Here we summarize r2SCAN calculations in VASP of the band gap, lattice parameter b and lattice parameter c for 10 crystals of space group P2_12_12.

```
crystal,band gap (eV),b (Å),c (Å)
SnSiO4,3.350,4.913,5.42
NbAlO4,2.713,4.947,5.48
ZrSiO4,3.602,4.955,5.41
HfVO4,0.000,5.063,5.57
HfTiO4,3.137,5.081,5.62
ZrTiO4,3.152,5.106,5.65
HfSnO4,3.808,5.199,5.72
ZrHfO4,4.926,5.223,5.73
HfNbO4,0.000,5.252,5.71
CaBrCl,5.393,6.712,8.52
```

The lattice parameter b spans from 4.913 Å for SnSiO4 to 6.712 Å for CaBrCl. The lattice parameter b and the lattice parameter c tend to move in the same direction here, so crystals with a larger lattice parameter b generally have a larger lattice parameter c. One exception is ZrSiO4, with a lattice parameter b of 4.955 Å and a lattice parameter c of 5.41 Å, compared with SnSiO4, with a lattice parameter b of 4.913 Å and a lattice parameter c of 5.42 Å. Its lattice parameter b is larger, but its lattice parameter c is smaller.